## Crystals of space group C2/m that contain arsenic: calculated net spin moment per atom and density of states near the Fermi level

The table lists the net spin moment per atom and density of states near the Fermi level of 7 crystals of space group C2/m that contain arsenic. All values were calculated with PBEsol in VASP.

```
crystal     net moment per atom (μB)  DOS within 0.2 eV of the Fermi level (states/eV per atom)
CsNdNi4As4                     0.358                                                      2.049
Mn3As2                         1.130                                                      0.872
CsSrFe4As4                     0.167                                                      0.819
SrCaCo4As4                     0.247                                                      0.621
NaScMn4As4                     0.714                                                      0.605
LaCoAs3                        0.102                                                      0.538
VCr2As2I2                      1.262                                                      0.403
```

Within this table, the density of states near the Fermi level and the net spin moment per atom show no evident correlation.